### Crystals of space group I4/m that contain oxygen: formation energy, volume per atom and density

For this part of the report, 15 crystals of space group I4/m that contain oxygen were calculated with SevenNet-l3i5 in SevenNet, and their formation energy, volume per atom and density are given in the table.

| crystal | formation energy (eV/atom) | volume per atom (Å³) | density (g/cm³) |
|---|---|---|---|
| SnO2 | -1.57 | 15.7 | 5.31 |
| TiSnPb2O6 | -1.83 | 13.3 | 8.45 |
| Ca2NbRuO6 | -2.32 | 12.3 | 5.01 |
| Ca2NbBiO6 | -2.33 | 14.5 | 5.48 |
| Sr2LiReO6 | -2.34 | 12.7 | 6.09 |
| HfTiPb2O6 | -2.42 | 13.3 | 9.19 |
| Sr2TiRuO6 | -2.47 | 12.4 | 5.64 |
| Sr2ZrRuO6 | -2.51 | 13.5 | 5.72 |
| HfPbO3 | -2.52 | 17.8 | 8.11 |
| Ba2TaBiO6 | -2.54 | 16.2 | 7.78 |
| Sr2HfRuO6 | -2.58 | 13.2 | 6.92 |
| Sr2TiSnO6 | -2.68 | 13.0 | 5.60 |
| Sr4CaO5 | -2.76 | 17.0 | 4.61 |
| Sr2TiNbO6 | -2.96 | 12.9 | 5.30 |
| Sr2ZrTiO6 | -3.18 | 13.3 | 5.12 |

Across the table, the density did not follow the volume per atom in any clear way. The density was found by dividing the mean atomic mass by the volume per atom. With the mass in u and the volume in Å³, the result was multiplied by 1.6605 to give g/cm³. For Sr2TiRuO6 12.4 Å³, Sr2ZrRuO6 13.5 Å³, Sr2HfRuO6 13.2 Å³, where one element was exchanged for the one below it in its group, the volume per atom showed no steady trend.